Crystals that contain sulfur: density and volume per atom

Below are 14 crystals that contain sulfur with their density and volume per atom. The values come from PBE calculations run in the unnamed code. The mean atomic mass comes from the formula alone, not from the calculations.

| crystal | density (g/cm³) | volume per atom (Å³) | mean atomic mass (u) |
|---|---|---|---|
| BiS (P4mm) | 9 | 22.94 | 120.52 |
| BiS (CsCl type) | 9 | 22.94 | 120.52 |
| Cd4Se3S (P3m1) | 5 | 28.79 | 89.83 |
| SiBiS (P6_3/mmc) | 7 | 21.43 | 89.71 |
| Cd2HgS3 (P3m1) | 5 | 26.30 | 86.93 |
| Cd2HgS3 (C2) | 6 | 24.06 | 86.93 |
| Ag3SF (Pm-3m) | 6 | 19.24 | 74.93 |
| ScGa5S (P222) | 5 | 21.12 | 60.80 |
| MoS2 (rutile) | 5 | 18.59 | 53.36 |
| GaS3 (Im-3m) | 4 | 17.51 | 41.48 |
| ZnS3 (Im-3m) | 4 | 16.67 | 40.39 |
| Mg3ZnS4 (Cmmm) | 3 | 17.60 | 33.32 |
| BeS (NiAs type) | 3 | 12.39 | 20.54 |
| Be3S2 (R-3m) | 2 | 12.44 | 18.23 |

Among these crystals, Cd4Se3S has the largest volume per atom (28.79 Å³) and BeS the smallest volume per atom (12.39 Å³). Where the volume per atom is larger, the mean atomic mass is mostly higher too. Not every crystal fits. Cd2HgS3 (P3m1) has the larger volume per atom (26.30 Å³, against 22.94 Å³ for BiS (P4mm)) but the lower mean atomic mass (86.93 u, against 120.52 u).